Crystals that contain tantalum, calculated Fermi velocity, mean nearest-neighbour distance and density

The table lists 11 crystals that contain tantalum with their Fermi velocity, mean nearest-neighbour distance and density, calculated with PW91 in VASP.

```
crystal    structure  mean Fermi velocity (×10⁵ m/s)  mean nearest-neighbour distance (Å)  density (g/cm³)
TaN      zinc blende                             3.9                                 2.06           11.969
Ta2C       CdI2 type                             4.4                                 2.20           14.743
TaNbCN          P3m1                             4.4                                 2.22           11.318
TaSnPbC         P3m1                             4.5                                 2.34            9.638
TaGe     zinc blende                             3.7                                 2.53            8.399
TaNbSi          P3m1                             5.3                                 2.56            9.390
TiTaSi          P3m1                             3.4                                 2.70            8.436
TaRu          P4/mmm                             4.8                                 2.76           14.580
TaW             Cmmm                             6.5                                 2.79           17.783
Ta2W          I4/mmm                             5.2                                 2.80           17.224
Ta3W          P4/mmm                             5.5                                 2.83           17.061
```

- The Fermi velocity of TaW, 6.5 ×10⁵ m/s, is the highest Fermi velocity in the table. At the other end stands TiTaSi with 3.4 ×10⁵ m/s.
- As a rule, the Fermi velocity rises with the density in this table.
- An exception is Ta2C: its density is higher than that of TaNbSi (14.743 g/cm³ against 9.390 g/cm³), yet its Fermi velocity is lower (4.4 ×10⁵ m/s against 5.3 ×10⁵ m/s).